# Films that contain nitrogen: band gap, surface energy, electron affinity and ionisation energy

For 11 films that contain nitrogen, the table gives the band gap, surface energy, electron affinity and ionisation energy as obtained from PBEsol calculations carried out with VASP.

```
crystal	crystal structure	film	band gap (eV)	surface energy (J/m²)	electron affinity (eV)	ionisation energy (eV)
InN(10-10)	wurtzite	12.2 Å	0.2	1.36	4.98	5.2
ScGaN2(001)	Fd-3m	10.9 Å	1.3	1.08	3.02	4.3
Sc2AlN3(100)	Cmc2_1	16.0 Å	0.9	1.57	1.84	2.7
AlN(110)	rock salt	17.2 Å	1.2	3.42	3.35	4.6
Sc2AlGaN4(110)	P4/mmm	10.8 Å	0.4	1.06	3.38	3.8
Mg3BN3(110)	P4/mmm	8.7 Å	0.5	0.81	3.33	3.8
In2PN(11-20)	P3m1	9.5 Å	0.3	0.45	4.74	5.1
KSeCN(010)	Pbcm	10.0 Å	3.7	0.18	1.93	5.6
ScInN2(010)	Pmc2_1	12.2 Å	1.2	1.37	4.10	5.3
NaN3(100)	C2/m	14.8 Å	4.1	0.16	1.46	5.6
AlGaB2N4(11-20)	P3m1	4.3 Å	1.6	1.39	3.46	5.0
```

Crystals with a larger band gap tend to have a smaller electron affinity, although the trend is not without exceptions. AlGaB2N4(11-20) and Sc2AlN3(100) show that the rule can fail. The band gap is larger for AlGaB2N4(11-20) (1.6 eV) than for Sc2AlN3(100) (0.9 eV), whereas the electron affinity is larger for AlGaB2N4(11-20) (3.46 eV) than for Sc2AlN3(100) (1.84 eV). The mean electron affinity is 4.61 eV for the 3 crystals that contain indium and 2.72 eV for all other crystals in the table.